**Calculated longitudinal speed of sound and elastic constant C11 for crystals that contain oxygen**

The table gives longitudinal speed of sound and elastic constant C11 for 12 crystals that contain oxygen, calculated with MACE-MPA-0 in MACE 0.3.16.

| crystal | structure | longitudinal speed of sound (km/s) | C11 (GPa) |
|---|---|---|---|
| Sr2HfTiO6 | P4/mmm | 7.0 | 300.9 |
| MgHfO3 | R3c | 6.3 | 284.1 |
| Ba3Zr2TiO9 | P-3m1 | 6.7 | 267.9 |
| Mg2ZrHfO6 | P4/mmm | 7.1 | 251.0 |
| HfNbO4 | I-4m2 | 5.4 | 250.1 |
| ZnHgC2O6 | R-3 | 4.8 | 167.0 |
| KNbSO2 | P4mm | 5.6 | 126.1 |
| CaTiTeO2 | P3m1 | 4.8 | 99.9 |
| Zn2SeO | P3m1 | 4.2 | 88.7 |
| BaAu2SnO4 | P-3m1 | 3.2 | 62.7 |
| Cu3PO4F3 | R3 | 3.7 | 44.1 |
| CsRbCl2O6 | R3m | 2.7 | 37.8 |

Where the elastic constant C11 is higher, the longitudinal speed of sound is mostly higher too. The tendency fails for MgHfO3 and Mg2ZrHfO6: elastic constant C11 284.1 GPa against 251.0 GPa, longitudinal speed of sound 6.3 km/s against 7.1 km/s. The crystal with the higher elastic constant C11, MgHfO3, has the lower longitudinal speed of sound. Of all entries, Mg2ZrHfO6 has the highest longitudinal speed of sound (7.1 km/s) and CsRbCl2O6 the lowest (2.7 km/s). For the 4 crystals that contain hafnium, the longitudinal speed of sound averages 6.5 km/s. The remaining crystals average 4.5 km/s.